## Point defects in crystals that contain antimony: maximum gap near the Fermi level and substitution energy

Listed below are 12 point defects in crystals that contain antimony together with their maximum gap near the Fermi level and substitution energy, as calculated in Quantum ESPRESSO 7.5 at the PBE level.

```
crystal	crystal structure	defect	max. gap near the Fermi level (eV)	substitution energy (eV)
Al4GaSbAs4	R3m	Ge-doped, cell of 30 atoms	0.260	1.4
ScNiSb	half-Heusler	Ge-doped, cell of 24 atoms	0.273	0.6
LiSn2SbO6	R3	In-doped, cell of 30 atoms	0.287	0.2
Na3Sb	P6_3/mmc	Ca-doped, cell of 24 atoms	0.341	0.0
Al3GaSb4	R3m	In-doped, cell of 32 atoms	0.497	0.2
BiSb3Te6	–	I-doped, sheet, cell of 20 atoms	0.595	0.2
Al3GaSb2P2	P-4m2	Sn-doped, cell of 32 atoms	0.598	2.1
CuSbS2	Pnma	Pb-doped, cell of 32 atoms	0.659	-0.3
Sb2TeSe2	–	Br-doped, sheet, cell of 35 atoms	0.721	-0.5
Bi2Sb4Te3Se6	–	P-doped, sheet, cell of 30 atoms	0.776	1.4
B2SbAs	R3m	Si-doped, cell of 28 atoms	0.782	-0.6
Al3SbAs2	Imm2	Be-doped, cell of 30 atoms	0.957	1.0
```

Of the crystals listed, Sn-doped Al3GaSb2P2 has the highest substitution energy (2.1 eV) and Si-doped B2SbAs the lowest (-0.6 eV). Sorting the crystals by maximum gap near the Fermi level does not bring any clear order to the substitution energy. Averaged over the 4 crystals that contain aluminium, the substitution energy is 1.2 eV. For the remaining crystals it is 0.1 eV.

All defects considered here are neutral. Their energies are given for atoms exchanged with the pure elements.